## Crystals that contain tungsten compared by formation energy and volume per atom

This table holds calculated values of formation energy and volume per atom for 15 crystals that contain tungsten. The calculations used PBE and were run in the unnamed plane-wave code. No calculation was needed for the mean atomic mass, which follows from the formula.

| crystal | structure | formation energy (eV/atom) | volume per atom (Å³) | mean atomic mass (u) |
|---|---|---|---|---|
| TiV4RuW2O20 | Pm | −2.0911 | 15.91 | 37 |
| TaW3O8 | P2/m | −2.0035 | 11.43 | 72 |
| Li2CuWMoO8 | P1 | −1.8903 | 11.29 | 37 |
| MgCd2WO6 | I4/m | −1.7793 | 11.93 | 53 |
| MgZn2WO6 | I4/m | −1.7171 | 11.24 | 43 |
| IrWO4 | P-42_1m | −1.3144 | 11.34 | 73 |
| Li6WSiTe8 | P-42m | −0.4966 | 36.55 | 80 |
| Nb4W2C3 | C2/m | −0.4078 | 13.60 | 86 |
| TiWSiC | R3m | −0.3696 | 13.15 | 68 |
| HfW5N6 | P-31m | −0.3681 | 10.46 | 98 |
| AlW3Mo2N6 | Cm | −0.3548 | 10.01 | 71 |
| W2MoSi4Ge2 | Imm2 | −0.2407 | 14.22 | 80 |
| CoNiPdWSi8 | R3m | −0.2054 | 14.57 | 53 |
| TaWMo2 | Cmm2 | −0.0644 | 16.41 | 139 |
| W5Mo | Cmmm | 0.0005 | 16.08 | 169 |

W5Mo reaches the highest formation energy in the table (0.0005 eV/atom), while TiV4RuW2O20 has the lowest (−2.0911 eV/atom). In most pairs of crystals, the one with the higher mean atomic mass also has the higher formation energy. Compare Li6WSiTe8 and CoNiPdWSi8: the mean atomic mass is 80 u for Li6WSiTe8 and 53 u for CoNiPdWSi8, while the formation energy is −0.4966 eV/atom and −0.2054 eV/atom. Against the tendency, the formation energy of Li6WSiTe8 is lower. Likewise, TaW3O8 has a higher mean atomic mass than MgZn2WO6 (72 u against 43 u), and still its formation energy is lower: −2.0035 eV/atom for TaW3O8, −1.7171 eV/atom for MgZn2WO6. The 6 crystals that contain oxygen have a mean formation energy of −1.7993 eV/atom, the others one of −0.2785 eV/atom.